The table below lists the mean nearest-neighbour distance, minimum optical phonon frequency and maximum zone-centre phonon frequency without LO shift of 7 crystals of space group P4/mmm that contain oxygen, calculated with SevenNet-l3i5+D3(BJ) in SevenNet. Keep in mind that the mean atomic mass is taken from the formula and is not an output of the calculations.

```
crystal    mean nearest-neighbour distance (Å)  mean atomic mass (u)  min. optical phonon at Γ (cm⁻¹)  max. phonon at Γ, no LO shift (cm⁻¹)
SrCaHf2O6                               2.2196                 58.07                             −188                                848.31
La2YAlO6                                2.1104                 48.97                             −267                                839.55
NaScSn2O6                               2.1543                 40.14                             −263                                822.73
NaSn2BiO6                               2.1763                 56.54                             −132                                765.18
NaLaSn2O6                               2.1825                 49.53                              −49                                756.19
NaYSn2O6                                2.1656                 44.53                             −118                                752.82
LiGaO2                                  1.9178                 27.17                              102                                639.73
```

La2YAlO6 and LiGaO2 mark the lower and upper limits of the minimum optical phonon frequency, with −267 cm⁻¹ and 102 cm⁻¹ respectively. Where the maximum zone-centre phonon frequency without LO shift is higher, the minimum optical phonon frequency is usually lower. The rule does not hold for every pair. Although SrCaHf2O6 has the higher maximum zone-centre phonon frequency without LO shift (848.31 cm⁻¹, compared with 839.55 cm⁻¹ for La2YAlO6), its minimum optical phonon frequency of −188 cm⁻¹ is higher than the −267 cm⁻¹ of La2YAlO6. The minimum optical phonon frequency climbs without a break along NaScSn2O6 −263 cm⁻¹, NaYSn2O6 −118 cm⁻¹, NaLaSn2O6 −49 cm⁻¹, where one element is replaced by the one below it in the periodic table. The phonon frequencies below include negative numbers. These are the usual way of writing imaginary frequencies, and their presence means that this form of the structure is not stable.